The table lists band gap and surface energy for 18 films with (001) faces that contain oxygen. All values were calculated at the PBE level with VASP.

```json
[
  {"crystal": "ScAl2InO6(001)", "crystal structure": "P2_1/c", "film": "10.3 Å", "band gap (eV)": 1.747, "surface energy (J/m²)": 1.0},
  {"crystal": "AlBiO3(001)", "crystal structure": "C2/m", "film": "13.5 Å", "band gap (eV)": 1.641, "surface energy (J/m²)": 0.4},
  {"crystal": "Ti2O3(001)", "crystal structure": "Pnma", "film": "8.2 Å", "band gap (eV)": 0.000, "surface energy (J/m²)": 1.7},
  {"crystal": "Ba2RuO4(001)", "crystal structure": "I4/mmm", "film": "20.4 Å", "band gap (eV)": 0.000, "surface energy (J/m²)": 0.4},
  {"crystal": "SiO2(001)", "crystal structure": "P4_2/mnm", "film": "4.0 Å", "band gap (eV)": 1.923, "surface energy (J/m²)": 2.8},
  {"crystal": "CsClO4(001)", "crystal structure": "F-43m", "film": "8.1 Å", "band gap (eV)": 5.327, "surface energy (J/m²)": 0.1},
  {"crystal": "Si2SnO6(001)", "crystal structure": "C2/c", "film": "10.2 Å", "band gap (eV)": 1.397, "surface energy (J/m²)": 1.6},
  {"crystal": "NaGdO2(001)", "crystal structure": "I4_1/amd", "film": "10.6 Å", "band gap (eV)": 2.440, "surface energy (J/m²)": 0.6},
  {"crystal": "YO(001)", "crystal structure": "rock salt", "film": "12.1 Å", "band gap (eV)": 0.000, "surface energy (J/m²)": 0.8},
  {"crystal": "MgO(001)", "crystal structure": "rock salt", "film": "4.3 Å", "band gap (eV)": 3.301, "surface energy (J/m²)": 0.9},
  {"crystal": "HfSiO4(001)", "crystal structure": "I4_1/a", "film": "5.3 Å", "band gap (eV)": 4.330, "surface energy (J/m²)": 0.9},
  {"crystal": "LaScO3(001)", "crystal structure": "Pnma", "film": "11.4 Å", "band gap (eV)": 3.609, "surface energy (J/m²)": 1.1},
  {"crystal": "SiGeO4(001)", "crystal structure": "P2_1", "film": "14.3 Å", "band gap (eV)": 2.566, "surface energy (J/m²)": 1.4},
  {"crystal": "RhRuO4(001)", "crystal structure": "P2_1/c", "film": "10.3 Å", "band gap (eV)": 0.000, "surface energy (J/m²)": 1.3},
  {"crystal": "Ag2CO3(001)", "crystal structure": "P2_1/m", "film": "15.0 Å", "band gap (eV)": 0.795, "surface energy (J/m²)": 0.3},
  {"crystal": "Mg4ZnO5(001)", "crystal structure": "Immm", "film": "22.6 Å", "band gap (eV)": 1.825, "surface energy (J/m²)": 2.1},
  {"crystal": "LaNbO4(001)", "crystal structure": "I4_1/a", "film": "14.7 Å", "band gap (eV)": 3.929, "surface energy (J/m²)": 0.6},
  {"crystal": "Zr3HfO8(001)", "crystal structure": "Immm", "film": "3.5 Å", "band gap (eV)": 0.000, "surface energy (J/m²)": 1.8}
]
```

In this table, surface energy does not follow band gap in any clear way.